The table below lists the change in volume per atom and maximum gap near the Fermi level of 6 arsenic-doped crystals, all calculated with r2SCAN+D3(BJ) in GPAW 26.7.0.

```
crystal      crystal structure                      defect  change in volume (%)  max. gap near the Fermi level (eV)
Sn2SeS3                   P3m1  As-doped, cell of 24 atoms                -0.104                                0.47
MoSeS                    P-3m1  As-doped, cell of 36 atoms                -0.547                                0.27
GaInTeSe                   R3m  As-doped, cell of 28 atoms                -2.363                                0.75
Ga3InTe2Se2               P3m1  As-doped, cell of 32 atoms                -1.115                                0.60
Se                      P3_121  As-doped, cell of 27 atoms                -2.950                                0.50
W2Te2SeS                  P3m1  As-doped, cell of 24 atoms                 0.058                                0.32
```

A larger maximum gap near the Fermi level mostly comes with a smaller change in volume per atom in this table, though not in every case. Exceptions exist. Take As-doped Sn2SeS3: its maximum gap near the Fermi level, 0.47 eV, is larger than that of As-doped MoSeS, 0.27 eV. Yet its change in volume per atom, -0.104 %, is larger than that of As-doped MoSeS, -0.547 %.